We calculated density and volume per atom for 11 crystals that contain gallium. The runs used CHGNet 0.3.0 in the chgnet package. Results are in the table. Note on the mass column: it is taken from the formula and was not calculated.

```
crystal,structure,mean atomic mass (u),density (g/cm³),volume per atom (Å³)
ScGaO3,Cm,33,4.64,11.6
AlGaS3,C2/m,39,3.32,19.3
Ga4CN2O,I-42m,42,5.72,12.2
Ga2PN,R3m,46,4.72,16.2
V3Ga,Pm-3n,56,6.76,13.7
CsGaRe2O6,P4/mmm,67,8.29,13.4
AlGa3In2As6,P3m1,76,4.94,25.6
GaInCu2Se4,I-4,78,5.44,24.0
GaInAs2,P3m1,84,5.21,26.6
Ga2SbAs,R3m,84,5.22,26.7
AlGa6Sb7,Imm2,93,5.15,29.9
```

The trend is positive. Crystals whose mean atomic mass is higher usually show a larger volume per atom. CsGaRe2O6 and AlGaS3 do not fit. With 67 u against 39 u, CsGaRe2O6 has the higher mean atomic mass. Its volume per atom, 13.4 Å³, is nonetheless smaller than that of AlGaS3, 19.3 Å³.

The 3 crystals that contain oxygen have a mean volume per atom of 12.4 Å³. The others average 22.8 Å³. The volume per atom ranges from 11.6 Å³ for ScGaO3 to 29.9 Å³ for AlGa6Sb7.